The following 6 films with (001) faces are listed with their minimum direct gap and ionisation energy, as calculated with PBE+rVV10L in the program VASP 6.6.1. The crystal structures had been relaxed with PBEsol before these calculations.

```
crystal       crystal structure    film  minimum direct gap (eV)  ionisation energy (eV)
SiO2(001)              P4_32_12   7.0 Å                      3.5                   8.077
ZrGeO4(001)              I4_1/a   5.3 Å                      3.8                   7.410
CdS2(001)                  Pa-3  12.6 Å                      1.5                   5.011
MgZr2O5(001)               Cmcm   5.2 Å                      3.7                   5.446
BaSe(001)             rock salt  13.1 Å                      1.8                   4.237
Al2O3(001)                 C2/m  21.9 Å                      2.9                   6.590
```

- On the whole, the ionisation energy and the minimum direct gap rise together: where the ionisation energy is higher, the minimum direct gap is mostly larger too.
- The trend does not hold everywhere. Compared with ZrGeO4(001), SiO2(001) has a higher ionisation energy (8.077 eV against 7.410 eV), but its minimum direct gap is smaller (3.5 eV against 3.8 eV).
- Of the crystals in the table, ZrGeO4(001) has the largest minimum direct gap at 3.8 eV, and CdS2(001) has the smallest, at 1.5 eV.